This entry collects the volume per atom and lattice thermal conductivity at 300 K of 9 crystals of space group P-43m. The values are results of PBEsol calculations performed with GPAW.

| crystal | volume per atom (Å³) | lattice thermal conductivity at 300 K (W/(m K)) |
|---|---|---|
| GaB3As4 | 15.80 | 67.49 |
| Zn3BeSe4 | 20.89 | 16.51 |
| Al3BAs4 | 20.41 | 61.71 |
| ZnBe3Se4 | 18.27 | 29.00 |
| NaLi7Se4 | 18.89 | 4.76 |
| NbCu3Se4 | 21.96 | 6.24 |
| VCu3Se4 | 21.09 | 7.33 |
| AlB3P4 | 13.70 | 92.26 |
| Be4Te3Se | 20.75 | 47.11 |

As a rule, the volume per atom and the lattice thermal conductivity at 300 K move in opposite directions in this table, although individual crystals may depart from this. The tendency does not hold for Zn3BeSe4 and NaLi7Se4. With a volume per atom of 20.89 Å³, Zn3BeSe4 lies above NaLi7Se4 at 18.89 Å³, yet the lattice thermal conductivity at 300 K of Zn3BeSe4 is higher, with 16.51 W/(m K) against 4.76 W/(m K). Al3BAs4 and ZnBe3Se4 also run counter to the general trend: with 20.41 Å³ against 18.27 Å³, Al3BAs4 has the larger volume per atom, while its lattice thermal conductivity at 300 K (61.71 W/(m K)) is higher than that of ZnBe3Se4 (29.00 W/(m K)). The mean volume per atom is 20.31 Å³ for the 6 crystals that contain selenium, as against 16.64 Å³ for the rest of the table. At the upper end of the range in volume per atom stands NbCu3Se4, with 21.96 Å³. At the lower end stands AlB3P4, with 13.70 Å³.